The table lists the calculated Young's modulus and longitudinal speed of sound of 10 crystals of space group R3, obtained with PET-OMat-S in UPET.

```
crystal    Young's modulus (GPa)  longitudinal speed of sound (km/s)
NbV3W2C3                   304.8                               6.377
Li2HfWO6                   223.5                               5.946
Ru4Si3Ge                   217.2                               5.903
Mg2TiGeO6                  210.2                               7.971
Li2ZrWO6                   199.8                               6.341
MnRu3Ge4                   174.1                               5.039
Li2NbBiO6                  159.7                               5.658
Ni4Si3Ge                    97.9                               5.532
Li2TiWO6                    91.8                               5.042
FeRuSb2O6                   40.8                               3.341
```

Of the crystals listed, NbV3W2C3 has the highest Young's modulus (304.8 GPa) and FeRuSb2O6 the lowest Young's modulus (40.8 GPa). The Young's modulus broadly follows the longitudinal speed of sound: crystals whose longitudinal speed of sound is higher mostly have a higher Young's modulus. The tendency does not hold for Mg2TiGeO6 and Li2HfWO6: the longitudinal speed of sound of Mg2TiGeO6 is higher (7.971 km/s against 5.946 km/s), while its Young's modulus is lower (210.2 GPa against 223.5 GPa). Along Li2TiWO6 91.8 GPa, Li2ZrWO6 199.8 GPa, Li2HfWO6 223.5 GPa, with one element descending its group, the Young's modulus grows at every step.